For 9 crystals that contain sulfur, the table gives density, maximum zone-centre phonon frequency without LO shift, volume per atom and formation energy as calculated with PET-OMat-S in UPET 0.3.1.

```
crystal     structure  density (g/cm³)  max. phonon at Γ, no LO shift (cm⁻¹)  volume per atom (Å³)  formation energy (eV/atom)
Ca2CuS3           P-6             2.41                                 328.6                 27.55                      −1.097
ZnPbS2          P-4m2             5.13                                 266.6                 27.25                      −0.497
NaGaP2S7           C2             2.25                                 573.3                 25.42                      −0.449
SrAlGaS4       P4/nbm             3.05                                 469.1                 24.31                      −1.313
GeAs2Te2S2      I-4m2             5.36                                 234.9                 23.96                       0.126
MgZn2Se2S      Cmc2_1             4.07                                 325.7                 23.49                      −0.929
Zn4SnS5           R3m             4.18                                 342.8                 21.46                      −0.711
NbCrS4           Cmmm             3.92                                 388.9                 19.27                      −0.680
Hf6FeTeS          P-6            12.33                                 237.5                 19.26                      −0.497
```

Crystals with a higher maximum zone-centre phonon frequency without LO shift mostly have a lower density, though not without exceptions. Compare NbCrS4 with Ca2CuS3: NbCrS4 has the higher maximum zone-centre phonon frequency without LO shift, 388.9 cm⁻¹ against 328.6 cm⁻¹, and still its density (3.92 g/cm³) is higher than that of Ca2CuS3 (2.41 g/cm³). Of the crystals in the table, NaGaP2S7 has the highest maximum zone-centre phonon frequency without LO shift, 573.3 cm⁻¹, and GeAs2Te2S2 the lowest maximum zone-centre phonon frequency without LO shift, 234.9 cm⁻¹. A clear contrast appears between GeAs2Te2S2 and Hf6FeTeS: nearly equal in maximum zone-centre phonon frequency without LO shift (234.9 cm⁻¹, 237.5 cm⁻¹), they differ in density (5.36 g/cm³, 12.33 g/cm³).